Table of mean nearest-neighbour distance and density, calculated with MACE-MPA-0 in MACE 0.3.16, covering 14 crystals of three elements. The mean atomic mass needs no calculation beyond the formula.

| crystal | structure | mean nearest-neighbour distance (Å) | density (g/cm³) | mean atomic mass (u) |
|---|---|---|---|---|
| Ta3Al3C5 | P6_3/mmc | 2.07 | 9.18 | 62.2 |
| Au2SiP2 | Cmcm | 2.31 | 8.08 | 96.8 |
| Ti6AgIr | Pm-3 | 2.54 | 7.61 | 73.4 |
| TiCo3N | Pm-3m | 2.03 | 7.57 | 47.7 |
| MgBi2O6 | P4_2/mnm | 2.11 | 7.43 | 59.8 |
| ZrHf3Se8 | P-4m2 | 2.67 | 7.22 | 104.9 |
| CoAgO2 | P6_3/mmc | 1.99 | 7.17 | 49.7 |
| V6FeNi | Pm-3 | 2.34 | 7.08 | 52.5 |
| Al2CoRu | P2_1 | 2.44 | 6.75 | 53.5 |
| HfNb3O8 | Immm | 2.05 | 6.53 | 48.8 |
| BaCuTe2 | P4/nmm | 2.87 | 5.95 | 114.0 |
| CuGeO2 | P3m1 | 1.96 | 5.35 | 42.0 |
| ScCoSi | Pnma | 2.44 | 5.02 | 44.0 |
| TiSi3O8 | P-43m | 1.89 | 4.45 | 21.7 |

- Of all entries, BaCuTe2 shows the largest mean nearest-neighbour distance (2.87 Å) and TiSi3O8 the smallest (1.89 Å).
- Where the mean atomic mass is higher, the mean nearest-neighbour distance tends to be larger as well.
- Ta3Al3C5 goes against this: its mean atomic mass is higher than that of ScCoSi (62.2 u against 44.0 u), yet its mean nearest-neighbour distance of 2.07 Å is smaller than the 2.44 Å of ScCoSi.